For 7 crystals that contain strontium I computed mean nearest-neighbour distance, band gap and density at the SCAN level in VASP 6.6.1. The table gives the values. I did not calculate the mean atomic mass. It is taken from the formula of each crystal.

\begin{tabular}{lrrrrr}
\hline
crystal & structure & mean nearest-neighbour distance (Å) & mean atomic mass (u) & band gap (eV) & density (g/cm³) \\
\hline
SrPb3 & Cu3Au type & 3.524 & 177.3 & 0.00 & 9.5 \\
Sr2CaTe3 & P-3m1 & 3.280 & 99.7 & 2.06 & 4.6 \\
SrPd2AsP & Fmm2 & 2.610 & 81.3 & 0.00 & 7.3 \\
BaSrHf2O6 & P4/mmm & 2.222 & 67.8 & 4.20 & 8.0 \\
SrNiWPbO6 & F-43m & 2.101 & 63.3 & 2.47 & 8.6 \\
Sr2ZrSnO6 & I4/m & 2.171 & 48.1 & 4.79 & 5.9 \\
BaSrTi2O6 & Pmm2 & 2.072 & 41.7 & 2.43 & 5.6 \\
\hline
\end{tabular}

The largest mean nearest-neighbour distance in the table belongs to SrPb3 (3.524 Å), the smallest to BaSrTi2O6 (2.072 Å). Sorting by mean atomic mass shows a tendency: the crystals with a higher mean atomic mass mostly have a larger mean nearest-neighbour distance. An exception is SrNiWPbO6: its mean atomic mass (63.3 u) is higher than that of Sr2ZrSnO6 (48.1 u), yet its mean nearest-neighbour distance (2.101 Å) is smaller than that of Sr2ZrSnO6 (2.171 Å).